In the table, 8 point defects in crystals that contain barium are listed together with their maximum shift of a host atom and defect formation energy, obtained from r2SCAN+D3(BJ)-ATM calculations performed in the unnamed plane-wave code.

| crystal | crystal structure | defect | max. shift of a host atom (Å) | defect formation energy (eV) |
|---|---|---|---|---|
| BaTiO3 | P4mm | Ti vacancy, cell of 39 atoms | 0.24 | 15.8 |
| Ba3Ti2SnO9 | Cmm2 | O vacancy (next to 1 Sn and 1 Ti), cell of 29 atoms | 0.24 | 4.6 |
| Ba2IrO4 | I4/mmm | O vacancy (next to 2 Ir), cell of 34 atoms | 0.20 | 3.5 |
| Ba2CuO2F | R-3m | O vacancy, cell of 41 atoms | 0.17 | 5.2 |
| BaCdPF | P4/nmm | F vacancy, cell of 31 atoms | 0.10 | 6.8 |
| Ba2ZrTiO6 | P4mm | O vacancy (next to 2 Zr), cell of 39 atoms | 0.08 | 7.1 |
| BaO | NiAs type | O vacancy, cell of 35 atoms | 0.08 | 0.6 |
| Ba2TiSnO6 | Fm-3m | Sn-on-Ti antisite, cell of 40 atoms | 0.05 | 4.8 |

Within this set, the defect formation energy cannot be inferred from the maximum shift of a host atom in any clear way.

Neutral defects are considered, with energies referred to the pure elements as the source and sink of atoms.